The maximum atomic spin moment, distance to the site's neighbours and maximum gap near the Fermi level in this table belong to 10 point defects in crystals that contain sulfur and result from calculations with PBEsol in VASP.

```
crystal,crystal structure,defect,max. spin moment of an atom (μB),mean distance to neighbours (Å),max. gap near the Fermi level (eV)
Sb2S2IBr,–,"16.7% Se, sheet",0.21,2.69,1.551
Cs2S3,Cmc2_1,"P-doped, cell of 30 atoms",0.23,2.08,0.578
Zn2TeS,R3m,7.14% Ga,0.23,2.62,0.796
ZnS,wurtzite,5.56% Sb,0.23,2.69,1.391
HfSO,P2_13,"As-doped, cell of 24 atoms",0.28,2.94,1.736
Mg3TeSeS,Imm2,"As-doped, cell of 30 atoms",0.30,2.63,1.473
MgCdSeS,P3m1,"Cu-doped, cell of 36 atoms",0.31,2.38,1.211
CdSO4,Pmn2_1,"P-doped, cell of 24 atoms",0.38,2.11,1.002
HfZnCu2S4,I-4,"Co-doped, cell of 32 atoms",1.64,2.24,0.311
Cs2MnS2,Ibam,12.5% P,4.14,2.33,0.300
```

You can see a tendency for the maximum gap near the Fermi level to be larger where the distance to the site's neighbours is larger. The tendency breaks for Cs2MnS2 with 12.5% P and P-doped Cs2S3. With 2.33 Å against 2.08 Å, the distance to the site's neighbours of Cs2MnS2 with 12.5% P is larger, yet its maximum gap near the Fermi level (0.300 eV) is smaller than that of P-doped Cs2S3 (0.578 eV). The distance to the site's neighbours is largest for As-doped HfSO, at 2.94 Å, and smallest for P-doped Cs2S3, at 2.08 Å. The distance to the site's neighbours is 2.62 Å for Zn2TeS with 7.14% Ga and 2.63 Å for As-doped Mg3TeSeS, almost equal. The maximum gap near the Fermi level, however, is 0.796 eV for Zn2TeS with 7.14% Ga and 1.473 eV for As-doped Mg3TeSeS.